## Shear modulus, elastic constant C33, mean nearest-neighbour distance and formation energy of crystals of three elements

This table covers 19 crystals of three elements. For each, it gives the shear modulus, elastic constant C33, mean nearest-neighbour distance and formation energy, calculated with PET-OMat-S in UPET 0.3.1.

```
crystal             shear modulus (GPa)  C33 (GPa)  mean nearest-neighbour distance (Å)  formation energy (eV/atom)
MgHfSe3 (R-3)                     25.21       94.1                               2.6632                       -1.24
Hf3Mo2N5 (R-3m)                   91.37      445.7                               2.2083                       -1.19
Li4AsCl (R-3m)                    13.11       31.7                               2.5211                       -1.00
Hf2TaSi2 (P4/mbm)                105.48      233.0                               2.5773                       -0.80
Zn6TeSe5 (P3m1)                   24.92      103.0                               2.4985                       -0.66
Nb4GeC3 (P6_3/mmc)               136.32      388.6                               2.2885                       -0.56
Cd2TeSe (R3m)                     13.94       66.5                               2.7343                       -0.53
Mn3RuS8 (R-3)                    138.45      366.6                               2.2654                       -0.52
LaInN2 (P4/mmm)                   58.48      189.0                               2.4875                       -0.45
Ti2ZnPd (P4mm)                    52.77      154.9                               2.6993                       -0.42
Ga2Ni6P (P-62m)                   57.06      171.0                               2.3066                       -0.41
TiInAs2 (P3m1)                     7.90       51.3                               2.5625                       -0.21
Sc3HfCu8 (R3m)                    41.59      168.8                               2.6391                       -0.17
Fe2NiPt (I4/mmm)                 130.95      167.2                               2.5434                       -0.16
Al2Co2Cu (R-3m)                   55.26      266.2                               2.4559                        0.02
Ni2CuPt (P-6m2)                   72.66      299.9                               2.5480                        0.05
CoIrRu (P3m1)                    160.34      509.3                               2.5827                        0.09
Mn2PbSb (P-6m2)                   29.93       78.9                               2.7824                        0.17
Fe2Co3Ag3 (P4mm)                  42.73      143.0                               2.5410                        0.23
```

In most cases, a higher shear modulus goes with a higher elastic constant C33. Fe2NiPt and Al2Co2Cu go against this trend. The shear modulus of Fe2NiPt is higher (130.95 GPa against 55.26 GPa). Yet its elastic constant C33 is lower: 167.2 GPa against 266.2 GPa.

For the 3 crystals that contain selenium, the elastic constant C33 averages 87.9 GPa. The remaining crystals average 229.1 GPa. For elastic constant C33, CoIrRu stands at the top with 509.3 GPa. Li4AsCl stands at the bottom with 31.7 GPa.